What follows is a table of band gaps for 13 crystals of space group I4_1/a, computed with VASP at the SCAN level. The crystal structures used here had already been relaxed with PBEsol before these calculations were run. The mean atomic mass in the table is not a result of the calculations but follows directly from the chemical formula.

```
crystal	band gap (eV)	mean atomic mass (u)
ZrHfO4	4.82	56
HfGeO4	4.87	53
LaNbO4	4.60	49
HfTiO4	3.60	48
LuVO4	2.84	48
CaWO4	4.43	48
HfSiO4	5.40	45
AgTcO4	1.52	45
RbTcO4	3.84	41
ZrGeO4	4.51	38
KTcO4	3.69	33
CaMoO4	3.73	33
ZrSiO4	4.82	31
```

No clear trend connects the mean atomic mass with the band gap here. For the 3 crystals that contain technetium, the mean band gap comes to 3.02 eV, against 4.36 eV for the other entries. Among the crystals listed, the largest band gap belongs to HfSiO4 (5.40 eV) and the smallest band gap to AgTcO4 (1.52 eV).